Below are band gap and mean nearest-neighbour distance of 8 sheets that contain sulfur. We calculated them with GPAW at the r2SCAN+D3(BJ) level.

```
crystal,form,band gap (eV),mean nearest-neighbour distance (Å)
Bi2Te2S,single layer,1.2,3.0140
SnSeS,"turned 180°, S over Se",1.0,2.6240
Hf2SeS3,single layer,1.3,2.5614
CdSnS2,single layer,1.1,2.5358
MoTeS,"parallel, Te over Mo",0.0,2.5179
NbS2,2 layers,0.0,2.4714
TaS2,single layer,0.0,2.4685
PdPtTeS,single layer,0.0,2.4564
```

The largest mean nearest-neighbour distance in the table belongs to Bi2Te2S, at 3.0140 Å. The smallest belongs to PdPtTeS, at 2.4564 Å. A larger mean nearest-neighbour distance mostly goes with a larger band gap here.

Bi2Te2S breaks the pattern when set beside Hf2SeS3. Its mean nearest-neighbour distance is larger (3.0140 Å against 2.5614 Å). Its band gap, however, is smaller (1.2 eV against 1.3 eV). The mean nearest-neighbour distance of CdSnS2 (2.5358 Å) is close to that of MoTeS (2.5179 Å). The band gap, however, is 1.1 eV for CdSnS2 and 0.0 eV for MoTeS.